**Calculated band gaps of crystals that contain boron**

Calculated values of the band gaps follow for 13 crystals that contain boron. The method is r2SCAN+rVV10, and the program is the unnamed code. Before these calculations, the structures were relaxed with rVV10. The mean atomic mass is not a calculated result. It follows from the formula.

\begin{tabular}{lrrr}
\hline
crystal & structure & mean atomic mass (u) & band gap (eV) \\
\hline
AlBSb2 & Amm2 & 70.33 & 0.0 \\
AlBAs2 & Amm2 & 46.91 & 0.8 \\
InB2N3 & C2/m & 29.74 & 0.3 \\
B3SbN4 & Imm2 & 26.28 & 0.0 \\
AlBP2 & Amm2 & 24.93 & 0.9 \\
ScB2N3 & C2/m & 18.10 & 0.0 \\
ScB2N3 & Amm2 & 18.10 & 0.5 \\
AlBN2 & Amm2 & 16.45 & 3.1 \\
AlBN2 & Cm & 16.45 & 1.3 \\
AlB2N3 & C2/m & 15.10 & 3.3 \\
AlB2N3 & Amm2 & 15.10 & 2.9 \\
AlB3N4 & R3m & 14.43 & 0.6 \\
AlB3N4 & Imm2 & 14.43 & 3.5 \\
\hline
\end{tabular}

A higher mean atomic mass generally goes with a smaller band gap. Compare AlBAs2 with ScB2N3 (C2/m): the mean atomic mass is 46.91 u and 18.10 u, so AlBAs2 has the higher mean atomic mass. The band gap of AlBAs2 (0.8 eV) is nevertheless larger than that of ScB2N3 (C2/m) (0.0 eV). The band gap decreases at every step along AlBN2 (Amm2) 3.1 eV, AlBP2 0.9 eV, AlBAs2 0.8 eV, AlBSb2 0.0 eV, where only one element changes down a group. Of the crystals in the table, 9 contain aluminium. Their mean band gap is 1.8 eV, against 0.2 eV for the remaining ones.